Calculated values only: change in volume per atom and distance to the site's neighbours of 9 germanium-doped crystals, obtained with VASP at the LAK level.

```json
[
  {"crystal": "Al5InSb6", "crystal structure": "Pm", "defect": "Ge-doped, cell of 24 atoms", "change in volume (%)": 0.85, "mean distance to neighbours (Å)": 2.800},
  {"crystal": "MnPtSb", "crystal structure": "half-Heusler", "defect": "Ge-doped, cell of 24 atoms", "change in volume (%)": -1.52, "mean distance to neighbours (Å)": 2.653},
  {"crystal": "AlInAsP", "crystal structure": "R3m", "defect": "Ge-doped, cell of 32 atoms", "change in volume (%)": 0.99, "mean distance to neighbours (Å)": 2.584},
  {"crystal": "TiAs", "crystal structure": "P6_3/mmc", "defect": "Ge-doped, cell of 32 atoms", "change in volume (%)": 0.10, "mean distance to neighbours (Å)": 2.568},
  {"crystal": "AlInB2P4", "crystal structure": "R3m", "defect": "Ge-doped, cell of 32 atoms", "change in volume (%)": 3.74, "mean distance to neighbours (Å)": 2.424},
  {"crystal": "SnO2", "crystal structure": "P4_2/mnm", "defect": "Ge-doped, cell of 24 atoms", "change in volume (%)": 7.20, "mean distance to neighbours (Å)": 2.326},
  {"crystal": "SrSi6N8", "crystal structure": "Imm2", "defect": "Ge-doped, cell of 30 atoms", "change in volume (%)": 6.84, "mean distance to neighbours (Å)": 2.283},
  {"crystal": "GaAl3N4", "crystal structure": "P3m1", "defect": "Ge-doped, cell of 32 atoms", "change in volume (%)": 1.25, "mean distance to neighbours (Å)": 2.032},
  {"crystal": "Si3N4", "crystal structure": "I-43d", "defect": "Ge-doped, cell of 28 atoms", "change in volume (%)": 1.54, "mean distance to neighbours (Å)": 1.849}
]
```

At 2.800 Å, the distance to the site's neighbours of Ge-doped Al5InSb6 is the largest in the set, while Ge-doped Si3N4 sits at the bottom with 1.849 Å. A larger change in volume per atom tends to come with a smaller distance to the site's neighbours in this set. Ge-doped SnO2 and Ge-doped Si3N4 go against this: Ge-doped SnO2 has the larger change in volume per atom (7.20 % against 1.54 %), yet its distance to the site's neighbours is larger, 2.326 Å against 1.849 Å. Likewise for Ge-doped AlInB2P4 against Ge-doped GaAl3N4: the change in volume per atom of Ge-doped AlInB2P4 is larger, 3.74 % against 1.25 %, yet its distance to the site's neighbours is larger, 2.424 Å against 2.032 Å. Splitting the table, the 3 crystals that contain nitrogen give a mean distance to the site's neighbours of 2.055 Å, and the remaining ones 2.559 Å.